# Computed defect formation energy and maximum gap near the Fermi level for point defects in crystals that contain gallium

Calculated defect formation energy and maximum gap near the Fermi level (method r2SCAN, code VASP) are tabulated for 15 point defects in crystals that contain gallium.

```
crystal        crystal structure                                                     defect  defect formation energy (eV)  max. gap near the Fermi level (eV)
TaGa2SbO8                   Cmmm  O vacancy (next to 1 Ga, 1 Sb and 1 Ta), cell of 23 atoms                           3.9                               1.936
MgGa2O4                     Imma        O vacancy (next to 3 Ga and 1 Mg), cell of 27 atoms                           5.5                               1.856
GaInN2                       R3m        N vacancy (next to 3 Ga and 1 In), cell of 27 atoms                           2.9                               1.690
Al5GaAs3P3                  P3m1           P-on-As antisite (site 2 of 3), cell of 48 atoms                          -0.2                               1.599
AlGa5As3P3                    Pm                           F interstitial, cell of 25 atoms                          -2.0                               1.533
InGaZnO4                     R3m                          Zn interstitial, cell of 29 atoms                           4.1                               1.341
Al6GaP7                       Cm                  P vacancy (site 6 of 7), cell of 41 atoms                           4.6                               1.309
Al5Ga3AsP7                   R3m                 Ga vacancy (site 2 of 3), cell of 47 atoms                           5.1                               1.267
ScAl3Ga4N8                    Pm                  N vacancy (site 1 of 8), cell of 31 atoms                           3.3                               1.009
Ga2AsP                        Cm                 As vacancy (site 2 of 2), cell of 31 atoms                           3.8                               0.913
Al4GaP5                     Imm2        P vacancy (next to 3 Al and 1 Ga), cell of 29 atoms                           4.5                               0.772
GaP                         R-3m                                P vacancy, cell of 27 atoms                           3.0                               0.729
Ga2In4As3P3                   Cm          Ga-on-In antisite (site 3 of 4), cell of 36 atoms                          -0.2                               0.636
Al5Ga2InAs2P6                 P1                  P vacancy (site 3 of 6), cell of 31 atoms                           4.4                               0.404
Ga4PN3                     P-43m                                P vacancy, cell of 63 atoms                           1.9                               0.373
```

Defect formation energy and maximum gap near the Fermi level show no consistent trend with respect to each other here. Crystals that contain oxygen, 3 in total, average 1.711 eV in maximum gap near the Fermi level. The remaining crystals average 1.020 eV. The O vacancy in TaGa2SbO8 marks the upper end of the maximum gap near the Fermi level range with 1.936 eV, and the P vacancy in Ga4PN3 the lower end with 0.373 eV.

Neutral defects only. The reference for exchanged atoms is the pure elements.